In this example, 13 crystals of three elements are compared. Their formation energy and volume per atom were calculated with PBEsol, using VASP. It should be kept in mind that the mean atomic mass follows from the formula and is not a result of the calculations.

| crystal | mean atomic mass (u) | formation energy (eV/atom) | volume per atom (Å³) |
|---|---|---|---|
| Li3OF (Pm-3m) | 11 | -2.13 | 9.727 |
| FeCoB2 (Pmc2_1) | 34 | -0.45 | 7.623 |
| Ca4CdO5 (Immm) | 35 | -2.68 | 13.465 |
| Cr2CuO3 (C2/m) | 36 | -1.22 | 9.969 |
| CrMoN2 (P-3m1) | 44 | -0.66 | 8.867 |
| WTeO6 (Fm-3m) | 51 | -1.53 | 13.619 |
| TiSeS (Cm) | 53 | -1.22 | 19.836 |
| Si2Ge3Sn (P3m1) | 65 | 0.08 | 23.649 |
| LiLa5Si4 (Amm2) | 81 | -0.54 | 26.506 |
| GaCuSn (I4mm) | 84 | 0.07 | 17.921 |
| In2BSb3 (P-3m1) | 101 | 0.34 | 23.264 |
| Ru4SiPb3 (R3) | 132 | 0.31 | 17.240 |
| SnPb4Se5 (I4/mmm) | 134 | -0.52 | 27.976 |

Of all crystals in the table, In2BSb3 has the highest formation energy, 0.34 eV/atom, while Ca4CdO5 has the lowest formation energy, -2.68 eV/atom. It can be seen that mean atomic mass and formation energy mostly rise together: the crystals with a higher mean atomic mass usually have a higher formation energy. An exception to this tendency is formed by TiSeS and FeCoB2. The mean atomic mass of TiSeS is higher (53 u against 34 u), yet its formation energy (-1.22 eV/atom) is lower than that of FeCoB2 (-0.45 eV/atom). A mean formation energy of -1.89 eV/atom is found for the 4 crystals that contain oxygen, and one of -0.29 eV/atom for all the others.